Table of surface energy and mean nearest-neighbour distance for films with (11-20) faces

We calculated the surface energy and mean nearest-neighbour distance of 11 films with (11-20) faces with PET-MAD-S 1.6 in UPET. The table reports the results.

```
crystal,crystal structure,film,surface energy (J/m²),mean nearest-neighbour distance (Å)
K4BeAsP(11-20),R3m,14.2 Å,0.36,2.705
Al2InSb3(11-20),P3m1,6.7 Å,0.59,2.681
InP(11-20),wurtzite,14.7 Å,0.65,2.531
AlGaInP3(11-20),P3m1,4.0 Å,0.66,2.327
Co2NiSi6(11-20),P-3m1,7.5 Å,1.74,2.277
Si2Ge2SnC(11-20),P3m1,5.6 Å,1.22,2.165
CsBrF6(11-20),R-3,11.9 Å,0.11,2.028
WMoN(11-20),R3m,5.7 Å,3.21,2.014
Ga2PN(11-20),P3m1,5.3 Å,0.68,1.998
TiSiC2(11-20),P3m1,8.1 Å,2.15,1.881
WMoB4(11-20),R3m,6.0 Å,2.95,1.879
```

At 3.21 J/m², the surface energy of WMoN(11-20) is the highest in the table. At the other end stands CsBrF6(11-20), with 0.11 J/m². The surface energy and the mean nearest-neighbour distance broadly run in opposite directions. One exception is InP(11-20). Its surface energy of 0.65 J/m² exceeds the 0.11 J/m² of CsBrF6(11-20), but its mean nearest-neighbour distance (2.531 Å) is larger than that of CsBrF6(11-20) (2.028 Å). The 4 crystals that contain phosphorus have a mean surface energy of 0.59 J/m². The others average 1.71 J/m².